**Band gaps of crystals that contain oxygen**

Calculations with LDA in GPAW were performed for 10 crystals that contain oxygen, and the resulting band gaps are collected in the table below. Relaxation of the crystal structures had been carried out with r2SCAN in advance. It should be noted that the mean atomic mass is taken from the formula rather than from the calculations.

```
crystal	mean atomic mass (u)	band gap (eV)
HfO2 (P4_2/nmc)	70.2	4.552
SiGeO4 (Pmma)	27.5	3.980
Al3GaO6 (Cm)	24.7	3.750
Ba4ZrTiSn2O12 (I4/mmm)	55.9	2.074
Hf2SnO6 (Immm)	63.5	1.851
Ba4Ti3O10 (Cmce)	50.2	1.849
Ta2O5 (I4/mmm)	63.1	1.537
Ca2ScNbO6 (P4/mmm)	31.4	1.173
Ba2ZrTaO6 (P4/mmm)	64.3	0.000
K2TaBiO6 (Amm2)	56.4	0.000
```

The mean band gap is 0.512 eV among the 3 crystals that contain tantalum and 2.747 eV among those that do not. Within this table, the band gap gives no clear indication of the mean atomic mass.